**Worked example: change in volume per atom and distance to the site's neighbours of point defects in crystals that contain boron**

The table below lists the change in volume per atom and distance to the site's neighbours of 14 point defects in crystals that contain boron, all calculated with PET-OMat-S+D3(BJ) in UPET 0.3.1.

```
crystal	crystal structure	defect	change in volume (%)	mean distance to neighbours (Å)
Al4B2Sb3As3	P3m1	Sn-doped, cell of 36 atoms	-0.328	2.585
Al3BSb2As2	Pmm2	Si-doped, cell of 32 atoms	2.227	2.566
Ga5BAs6	P3m1	Mg-doped, cell of 48 atoms	2.311	2.508
GaBP2	P3m1	Se-doped, +0.5% biaxial strain in the (0001) plane, cell of 36 atoms	0.268	2.378
AlBP2	R3m	Si-doped, cell of 28 atoms	2.898	2.301
AlB3P4	P-4m2	6.25% Se	1.362	2.120
Al2GaB3P3N3	P-62m	Pb-doped, cell of 36 atoms	1.943	2.089
Al2GaBP4	Pm	As-doped, cell of 32 atoms	0.835	2.085
Mg2B2O5	P-1	12.5% Ga	-0.438	2.044
AlGa3B2P6	Pm	16.7% C	-9.021	1.915
GaBPN	P-6m2	11.1% O	-3.192	1.908
AlB2N3	P3m1	25% Si	7.736	1.870
AlBN2	P3m1	8.33% Si	1.633	1.816
ScBO3	R-3c	Be-doped, cell of 30 atoms	0.997	1.543
```

The change in volume per atom is largest for AlB2N3 with 25% Si, at 7.736 %, and smallest for AlGa3B2P6 with 16.7% C, at −9.021 %. Sorting the crystals by change in volume per atom does not bring any order into the distance to the site's neighbours.